Here are the calculated densities of states near the Fermi level for 8 crystals that contain silicon, obtained with PW91 in SIESTA. The geometries come from a prior relaxation with PBE. The mean atomic masses are taken from the formulas and were not calculated.

| crystal | structure | mean atomic mass (u) | DOS within 0.2 eV of the Fermi level (states/eV per atom) |
|---|---|---|---|
| CoNiSi4 | P4/mmm | 38 | 0.202 |
| Si2Ge3C3 | P3m1 | 39 | 0.197 |
| TiNbSi2 | Immm | 49 | 0.482 |
| SrAlCdSi2 | P3m1 | 57 | 0.404 |
| PdSi | Pnma | 67 | 0.283 |
| Zr3HfSi4 | Pmm2 | 71 | 0.414 |
| La2MnCoSi2 | P-4m2 | 75 | 0.897 |
| LaNiSi | I4_1md | 75 | 0.784 |

The density of states near the Fermi level is highest for La2MnCoSi2 (0.897 states/eV per atom) and lowest for Si2Ge3C3 (0.197 states/eV per atom). There is a tendency for the mean atomic mass to be higher in crystals whose density of states near the Fermi level is higher. Compare TiNbSi2 with PdSi: density of states near the Fermi level 0.482 states/eV per atom against 0.283 states/eV per atom, mean atomic mass 49 u against 67 u. The density of states near the Fermi level of TiNbSi2 is higher, and still its mean atomic mass is lower.